### Calculated net spin moment per atom, degree of spin polarisation near the Fermi level and density of states near the Fermi level for crystals of three elements

The following net spin moment per atom, degree of spin polarisation near the Fermi level and density of states near the Fermi level of 9 crystals of three elements were calculated with FLEUR at the LDA level. The geometries were relaxed with PBE prior to these calculations. Mean atomic masses are taken from the formulas, not from the calculations.

```
crystal  structure  net moment per atom (μB)  degree of spin polarisation (%)  DOS within 0.2 eV of the Fermi level (states/eV per atom)  mean atomic mass (u)
NdSn2Pb     P4/mmm                      0.90                             86.7                                                      3.865                 147.2
Eu3BiP       P-6m2                      4.19                             95.5                                                      1.142                 139.2
CoAg2Au       Pmm2                      0.44                             72.4                                                      1.058                 117.9
Mn2NiAu     P4/mmm                      2.03                             58.1                                                      0.777                  91.4
EuAgO2        R-3m                      1.50                            100.0                                                      1.233                  73.0
Co3SnC       Pm-3m                      0.18                              9.9                                                      1.028                  61.5
Co2SiGe     P4/mmm                      0.24                             45.7                                                      0.981                  54.6
Mn2FeSi    Heusler                      0.54                              3.1                                                      0.929                  48.5
V3InN4       Pm-3m                      0.33                             42.3                                                      0.903                  40.5
```

Eu3BiP has the largest net spin moment per atom in the table (4.19 μB), and Co3SnC has the smallest net spin moment per atom (0.18 μB). A larger net spin moment per atom generally goes with a higher degree of spin polarisation near the Fermi level across these crystals. The tendency does not hold for Mn2FeSi and Co2SiGe. With a larger net spin moment per atom (0.54 μB against 0.24 μB), Mn2FeSi still has a lower degree of spin polarisation near the Fermi level (3.1 % against 45.7 %).